Crystals of space group R3 compared by band gaps

For 9 crystals of space group R3, the band gaps were calculated with LDA, using GPAW. The results are collected in the table that follows. Before these calculations, the structures were relaxed with a different method, PBE. Unlike the other columns, the mean atomic mass was not calculated but derived from each formula.

```
crystal    mean atomic mass (u)  band gap (eV)
Li2NbPO6                   23.4           3.08
Li2NbAsO6                  27.8           2.71
Li2NbSbO6                  32.5           2.85
TaNbH2O6                   37.2           2.36
AlGa2InO6                  37.7           2.29
Li2NbBiO6                  41.2           1.44
MgGeSn2O6                  43.0           1.87
Co3RuSi4                   48.8           0.00
LaTaPb2O6                  83.0           2.32
```

Among these crystals, Li2NbPO6 has the largest band gap, at 3.08 eV, and Co3RuSi4 the smallest, at 0.00 eV. Where the band gap is larger, the mean atomic mass is generally lower. The trend fails for LaTaPb2O6 against Li2NbBiO6: LaTaPb2O6 leads in band gap (2.32 eV against 1.44 eV), but its mean atomic mass is higher (83.0 u against 41.2 u). Similar band gaps of 2.36 eV and 2.32 eV conceal a clear difference in mean atomic mass between TaNbH2O6 and LaTaPb2O6: 37.2 u compared with 83.0 u. The 5 crystals that contain niobium have a mean band gap of 2.49 eV, the others one of 1.62 eV.